**Results: maximum shift of a host atom, gap between filled and empty levels and defect formation energy for fluorine interstitials in crystals that contain oxygen**

I ran PBE calculations in VASP for 6 fluorine interstitials in crystals that contain oxygen and collected their maximum shift of a host atom, gap between filled and empty levels and defect formation energy in the table below.

\begin{tabular}{lrrrrr}
\hline
crystal & crystal structure & defect & max. shift of a host atom (Å) & gap between filled and empty levels (eV) & defect formation energy (eV) \\
\hline
WO3 & ReO3 type & F interstitial, cell of 33 atoms & 0.03 & 0.000 & 1.10 \\
GaInO3 & P6\_3/mmc & F interstitial, cell of 31 atoms & 1.65 & 0.000 & 0.70 \\
AlFeBi2O6 & R3 & F interstitial, cell of 31 atoms & 1.25 & 0.507 & 0.23 \\
HfTiO4 & P-42\_1m & F interstitial, cell of 25 atoms & 2.47 & 0.943 & -0.03 \\
TiSi2O6 & C222 & F interstitial, cell of 37 atoms & 0.57 & 0.055 & -0.05 \\
LuScSi2O7 & C2 & F interstitial, cell of 34 atoms & 0.62 & 0.000 & -0.08 \\
\hline
\end{tabular}

The F interstitial in WO3 has the highest defect formation energy in the table, 1.10 eV, and the F interstitial in LuScSi2O7 has the lowest defect formation energy, -0.08 eV. In this set, knowing the gap between filled and empty levels of a crystal tells me little about its defect formation energy. I treat the defects as neutral and take the energies for exchange of atoms with the pure elements.